**Table of Poisson's ratio and elastic constant C44: crystals of space group P-31m**

The Poisson's ratio and elastic constant C44 of 8 crystals of space group P-31m were computed with UPET 0.3.1, using PET-OMat-S, and are shown in the following table.

| crystal | Poisson's ratio | C44 (GPa) |
|---|---|---|
| CdPb2Cl6 | 0.349 | 14.87 |
| Ta6CN2 | 0.307 | 139.74 |
| SrNi2O6 | 0.335 | 51.04 |
| CdBi2O6 | 0.329 | 27.42 |
| Zr10Ge7 | 0.260 | 57.27 |
| Ti2N | 0.268 | 96.75 |
| Ni2Cu7 | 0.328 | 51.56 |
| Fe2Ir7 | 0.021 | 147.18 |

Of the crystals in the table, CdPb2Cl6 has the highest Poisson's ratio (0.349) and Fe2Ir7 the lowest (0.021). On the whole, a higher Poisson's ratio goes together with a lower elastic constant C44 in this table. The tendency does not hold for Ta6CN2 and Zr10Ge7. With 0.307 against 0.260, Ta6CN2 has the higher Poisson's ratio, but with 139.74 GPa against 57.27 GPa, its elastic constant C44 is higher.